## Data on band gap and electron affinity for films that contain oxygen

Calculations with PW91 in VASP 6.6.1 gave the band gap and electron affinity shown here for 13 films that contain oxygen. The crystal structures were relaxed beforehand with PBEsol.

```
crystal        crystal structure    film  band gap (eV)  electron affinity (eV)
HfSiO4(110)             I4_1/amd   9.3 Å          4.527                    3.43
SiO2(001)                 rutile   5.4 Å          4.250                    3.77
Sc2O3(100)                  C2/m  11.3 Å          3.754                    2.78
HfTiO4(100)                I-4m2   7.8 Å          3.006                    3.88
ZrHfO4(001)                 P2_1  10.5 Å          2.227                    1.60
ZrTiO4(100)                 Pmma   9.7 Å          2.210                    4.27
Ta2O5(010)                  Cmmm   6.5 Å          1.965                    3.69
SnO2(100)                 rutile   4.8 Å          1.888                    6.21
AlAgO2(11-20)           P6_3/mmc   7.2 Å          1.554                    3.69
TiO2(001)               I4_1/amd  12.0 Å          1.398                    4.82
ZrSiO4(110)                F-43m  11.7 Å          1.049                    4.53
ZnO(10-10)              wurtzite  11.2 Å          0.936                    4.89
AlInCO(11-20)               P3m1   8.7 Å          0.155                    4.69
```

The electron affinity is largest for SnO2(100) (6.21 eV) and smallest for ZrHfO4(001) (1.60 eV). A larger band gap mostly goes with a smaller electron affinity in this set. Against the trend, SiO2(001), although its band gap (4.250 eV) is larger than that of ZrHfO4(001) (2.227 eV), has an electron affinity of 3.77 eV, which is larger than the 1.60 eV of ZrHfO4(001). Averaged over the 3 crystals that contain hafnium, the electron affinity is 2.97 eV. Over the others it is 4.33 eV. ZrHfO4(001) and ZrTiO4(100) have nearly the same band gap (2.227 eV and 2.210 eV), but their electron affinity differs clearly: 1.60 eV and 4.27 eV.